## Densities of crystals of three elements

The densities given below for 12 crystals of three elements come from calculations with PBE+D3(BJ)+U in VASP. The mean atomic mass needs no calculation, as it follows from the formula alone.

```
crystal                density (g/cm³)  mean atomic mass (u)
ZnSiN2 (Pna2_1)                  5.070                 30.37
AlCuO2 (P6_3/mmc)                5.114                 30.63
CuSnO2 (P4mm)                    6.090                 53.56
ZnSnO2 (P4mm)                    5.410                 54.02
ZnSn3O4 (P4mm)                   5.913                 60.69
AlAuO2 (P6_3/mmc)                9.505                 63.99
LiCdAs (half-Heusler)            5.356                 64.76
CdSnO2 (P4mm)                    6.437                 65.78
ZnHgS2 (R3m)                     6.162                 82.52
ZnCdSe2 (P3m1)                   5.495                 83.93
ZnHgSe2 (R3m)                    6.851                105.98
HgZnTe2 (R3m)                    6.896                130.29
```

As a rule, though not in every case, the crystals with a higher density are also those with a higher mean atomic mass. CuSnO2 and LiCdAs go against this tendency: with a density of 6.090 g/cm³, CuSnO2 exceeds LiCdAs (5.356 g/cm³) in this respect, yet its mean atomic mass, 53.56 u, is lower than that of LiCdAs, 64.76 u. The lower density of LiCdAs compared with CuSnO2 comes from its larger volume per atom, 20.1 Å³ against 14.6 Å³. Since density is mean atomic mass over volume per atom, this more than makes up for the heavier atoms of LiCdAs. The density is highest for AlAuO2 (9.505 g/cm³) and lowest for ZnSiN2 (5.070 g/cm³).